Volume per atom and density for crystals of two elements

The table lists volume per atom and density for 9 crystals of two elements, calculated with PBE in VASP 6.6.1.

```
crystal             volume per atom (Å³)  density (g/cm³)
MgS (P4/nmm)                        17.9             2.62
Mg3O2 (R-3m)                        12.0             2.90
TiAl (Cmcm)                         16.5             3.76
Zr4Ag (P6/mmm)                      30.9             5.08
AsTe5 (R-3m)                        32.5             6.07
Nb4Ga (Im-3m)                       20.8             7.05
BiSe3 (Cu3Au type)                  23.6             7.85
CeC (CsCl type)                     14.9             8.45
NiCu5 (P4/mmm)                      11.8             8.84
```

- In this table, volume per atom and density show no clear relation.
- To get the density in g/cm³, divide the mean atomic mass (u) by the volume per atom (Å³) and multiply by 1.6605.
- The volume per atom of Mg3O2 (12.0 Å³) is close to that of NiCu5 (11.8 Å³). Their densities, 2.90 g/cm³ and 8.84 g/cm³, are not.

As a rule, PBE slightly overestimates volumes and so slightly underestimates densities.